Results for crystals that contain silicon: density, mean nearest-neighbour distance and formation energy

I calculated the density, mean nearest-neighbour distance and formation energy of 11 crystals that contain silicon with SevenNet-0, using SevenNet 0.13.0, and the values are collected below. The mean atomic mass is not a calculated result but follows from the formula.

<table>
<tr><th>crystal</th><th>mean atomic mass (u)</th><th>density (g/cm³)</th><th>mean nearest-neighbour distance (Å)</th><th>formation energy (eV/atom)</th></tr>
<tr><td>TiSi3O8 (P-4m2)</td><td>21.68</td><td>1.891</td><td>1.6392</td><td>-2.89</td></tr>
<tr><td>Ca2SiGeSn2O10 (C2)</td><td>36.14</td><td>4.602</td><td>1.8530</td><td>-2.33</td></tr>
<tr><td>Si3CO8 (P3m1)</td><td>18.69</td><td>2.014</td><td>1.5086</td><td>-2.24</td></tr>
<tr><td>Ag2SiF6 (Fm-3m)</td><td>39.76</td><td>4.840</td><td>1.9601</td><td>-2.16</td></tr>
<tr><td>SiGeSn2O8 (C2)</td><td>38.84</td><td>3.654</td><td>1.7458</td><td>-1.81</td></tr>
<tr><td>NiPt3Si4 (Pm)</td><td>94.53</td><td>10.749</td><td>2.4004</td><td>-0.64</td></tr>
<tr><td>NiPt3Si2Ge2 (Pm)</td><td>105.67</td><td>11.436</td><td>2.4230</td><td>-0.57</td></tr>
<tr><td>Ta2V2Si4AsP3 (I4mm)</td><td>62.00</td><td>7.062</td><td>2.4984</td><td>-0.52</td></tr>
<tr><td>Ba2Si3Ge (C222)</td><td>71.92</td><td>4.446</td><td>2.7066</td><td>-0.44</td></tr>
<tr><td>Si4Ge3C (P3m1)</td><td>42.78</td><td>3.819</td><td>2.2200</td><td>0.23</td></tr>
<tr><td>SiSnC2 (P-4m2)</td><td>42.70</td><td>5.368</td><td>2.0068</td><td>0.31</td></tr>
</table>

The mean atomic mass and the mean nearest-neighbour distance tend to go together: a higher mean atomic mass mostly comes with a larger mean nearest-neighbour distance. This does not hold for NiPt3Si4 and Ta2V2Si4AsP3. With 94.53 u against 62.00 u, NiPt3Si4 has the higher mean atomic mass, yet its mean nearest-neighbour distance is smaller: 2.4004 Å against 2.4984 Å. I find a further exception in Ba2Si3Ge and NiPt3Si2Ge2. For Ba2Si3Ge I get a mean atomic mass of 71.92 u and a mean nearest-neighbour distance of 2.7066 Å, whereas NiPt3Si2Ge2, with the higher mean atomic mass of 105.67 u, has a mean nearest-neighbour distance of 2.4230 Å, which is smaller.